The table below lists the distance to the site's neighbours and change in volume per atom of 19 point defects in crystals that contain silicon, calculated with SevenNet-0 in SevenNet 0.13.0.

| crystal | crystal structure | defect | mean distance to neighbours (Å) | change in volume (%) |
|---|---|---|---|---|
| Zr3Si3N8 | R3 | B-doped, cell of 28 atoms | 1.729 | -2.565 |
| NbSiAs | P4/nmm | Cu-doped, cell of 24 atoms | 2.568 | 0.009 |
| Mg2SiO4 | P-3m1 | 3.12% N | 1.721 | 0.482 |
| Si6GeSn | P-42m | As-doped, cell of 32 atoms | 2.432 | -0.002 |
| ZnSiAs2 | R3m | 14.3% Ga | 2.468 | 0.406 |
| Si9Ge | R3m | P-doped, cell of 30 atoms | 2.413 | -0.303 |
| Si14GeC | P3m1 | Ga-doped, cell of 64 atoms | 2.404 | 0.397 |
| CoNi3Si8 | Cmmm | Mn-doped, cell of 24 atoms | 2.341 | -0.096 |
| La2InRu6Si3 | Pmm2 | Sr-doped, cell of 24 atoms | 3.493 | -1.024 |
| SiO2 | I-42d | F-doped, cell of 24 atoms | 1.828 | 2.174 |
| Hf2SiSnO8 | I-4m2 | Ge-doped, cell of 48 atoms | 1.770 | 0.864 |
| ZrHfCo4Si4 | Cmmm | 8.33% Ge | 2.319 | 0.805 |
| Mn3Si | Fm-3m | 12.5% Ge | 2.488 | 0.564 |
| Si2GeSn | R3m | As-doped, cell of 28 atoms | 2.477 | -1.446 |
| CaAlSi | P-6m2 | Sn-doped, cell of 24 atoms | 2.600 | 2.448 |
| SiGeSn2 | P-4m2 | B-doped, cell of 32 atoms | 2.290 | -2.813 |
| Si3Ge2 | R-3m | In-doped, cell of 30 atoms | 2.585 | 1.474 |
| WSiC2 | P6_3mc | Nb-doped, cell of 32 atoms | 2.136 | 0.809 |
| SiGe | Pm | 8.33% Sb | 2.580 | 1.830 |

Knowing the distance to the site's neighbours of a crystal in this table gives no clear indication of its change in volume per atom. Of all entries, Sn-doped CaAlSi shows the largest change in volume per atom and B-doped SiGeSn2 the smallest, with values of 2.448 % and -2.813 %. ZrHfCo4Si4 with 8.33% Ge and B-doped SiGeSn2 have nearly the same distance to the site's neighbours, 2.319 Å and 2.290 Å, but clearly different values of change in volume per atom, 0.805 % and -2.813 %.